The table lists the density, band gap, formation energy and mean nearest-neighbour distance of 6 crystals that contain barium, calculated with r2SCAN in the unnamed plane-wave code.

| crystal | density (g/cm³) | band gap (eV) | formation energy (eV/atom) | mean nearest-neighbour distance (Å) |
|---|---|---|---|---|
| Ba3Ca3AlBiO2 (P-4m2) | 4.817 | 0.00 | −1.488 | 2.7261 |
| Ba2SrCaO8 (Immm) | 4.902 | 3.15 | −2.014 | 1.8605 |
| BaSrCuO3 (Pmmm) | 5.880 | 0.00 | −2.213 | 2.1706 |
| Ba2ZrGeO6 (P4/mmm) | 6.576 | 2.33 | −2.964 | 2.1387 |
| BaNaTa2O6 (P4/mmm) | 7.879 | 0.00 | −3.023 | 2.1775 |
| Ba2SrTi3O9 (Pm) | 5.686 | 2.54 | −3.425 | 2.0590 |

- BaNaTa2O6 has the highest density in the table, at 7.879 g/cm³, and Ba3Ca3AlBiO2 the lowest, at 4.817 g/cm³.
- In general, where the formation energy is higher, the density is lower.
- One exception is Ba2ZrGeO6 compared with Ba2SrTi3O9. Its formation energy is higher (−2.964 eV/atom against −3.425 eV/atom), while its density is higher (6.576 g/cm³ against 5.686 g/cm³).